Using PBEsol in VASP, we calculated the density of states near the Fermi level, maximum atomic spin moment, degree of spin polarisation near the Fermi level and mean nearest-neighbour distance of 11 crystals of four elements, and the results are listed below.

```
crystal     structure  DOS within 0.2 eV of the Fermi level (states/eV per atom)  max. spin moment of an atom (μB)  degree of spin polarisation (%)  mean nearest-neighbour distance (Å)
Sr2HfFeO6      P4/mmm                                                        0.3                             2.311                            84.89                                2.081
VBeAg2Se4         I-4                                                        0.3                             1.119                           100.00                                2.328
Fe2CuPtB4          Pm                                                        0.5                             0.612                             3.97                                1.963
Lu2AlFeO6        I4/m                                                        0.6                             2.614                            66.08                                1.943
Ba2VSbO6        Fm-3m                                                        0.6                             1.782                            99.20                                2.184
NbV2MoS6           R3                                                        0.7                             0.401                            16.04                                2.344
MnGaFeBi       Pmn2_1                                                        0.7                             2.570                            18.79                                2.545
Fe2Cu2Te3S         C2                                                        0.8                             2.282                            19.45                                2.307
CoNiPdPt           Pm                                                        1.3                             1.897                            63.48                                2.587
MnFe3NiPd          Pm                                                        1.3                             2.484                            11.42                                2.409
ErScGaAu        F-43m                                                        1.8                             2.498                            67.14                                2.982
```

On average, the density of states near the Fermi level is 0.5 states/eV per atom for the 3 crystals that contain oxygen, and 0.9 states/eV per atom for the others. Crystals with a higher density of states near the Fermi level tend to have a larger mean nearest-neighbour distance as well, though there are exceptions. Exceptions exist. For Lu2AlFeO6, the density of states near the Fermi level is 0.6 states/eV per atom and the mean nearest-neighbour distance 1.943 Å, for VBeAg2Se4 they are 0.3 states/eV per atom and 2.328 Å, so the density of states near the Fermi level of Lu2AlFeO6 is higher while its mean nearest-neighbour distance is smaller.